### Young's modulus, Poisson's ratio, elastic constant C11 and volume per atom of crystals that contain carbon

Below are the Young's modulus, Poisson's ratio, elastic constant C11 and volume per atom of 6 crystals that contain carbon, all computed with LDA using VASP 6.6.1.

```
crystal    structure  Young's modulus (GPa)  Poisson's ratio  C11 (GPa)  volume per atom (Å³)
Si7PbC8         P3m1                  377.7           0.1941     440.14                 11.05
NbSiC2        P6_3mc                  248.6           0.3044     385.91                 11.97
HfSiC2          P3m1                  171.5           0.3411     299.12                 12.73
Al2CS           P3m1                  154.5           0.2459     231.12                 15.06
SnC      zinc blende                  226.1           0.2356     220.46                 15.63
HfC      zinc blende                   65.7           0.4369     180.29                 15.25
```

At 15.63 Å³, the volume per atom of SnC is the largest in the table. At 11.05 Å³, that of Si7PbC8 is the smallest. Where the elastic constant C11 is higher, the volume per atom is usually smaller. Compare SnC and HfC: the elastic constant C11 of SnC is higher (220.46 GPa against 180.29 GPa), but its volume per atom is larger (15.63 Å³ against 15.25 Å³).